**Ionisation energy and mean nearest-neighbour distance of films that contain carbon**

Listed below are 9 films that contain carbon together with their ionisation energy and mean nearest-neighbour distance, each obtained from a PBEsol calculation in VASP 6.6.1.

\begin{tabular}{lrrrr}
\hline
crystal & crystal structure & film & ionisation energy (eV) & mean nearest-neighbour distance (Å) \\
\hline
CsKPtC2(11-20) & – & 10 Å, Cs at the surface & 1.973 & 2.07 \\
Mg3NiC4(010) & Immm & 8.6 Å & 3.928 & 1.71 \\
SrMg4PbC2O2(11-20) & – & 8 Å, Pb at the surface & 3.930 & 2.11 \\
VInC2(11-20) & R3m & 6.8 Å & 4.087 & 1.91 \\
ScAlTeC(11-20) & R3m & 15.2 Å & 4.574 & 2.13 \\
Zn5Si5Se2C5S3(11-20) & – & 8 Å, Se at the surface & 4.761 & 1.98 \\
Al2TeC(11-20) & R3m & 3.6 Å & 5.053 & 2.06 \\
In2CS(11-20) & R3m & 3.8 Å & 5.230 & 2.21 \\
RbC2N3(100) & Pbcm & 8.6 Å & 6.266 & 1.49 \\
\hline
\end{tabular}

In this table the mean nearest-neighbour distance and the ionisation energy vary without any obvious connection to one another.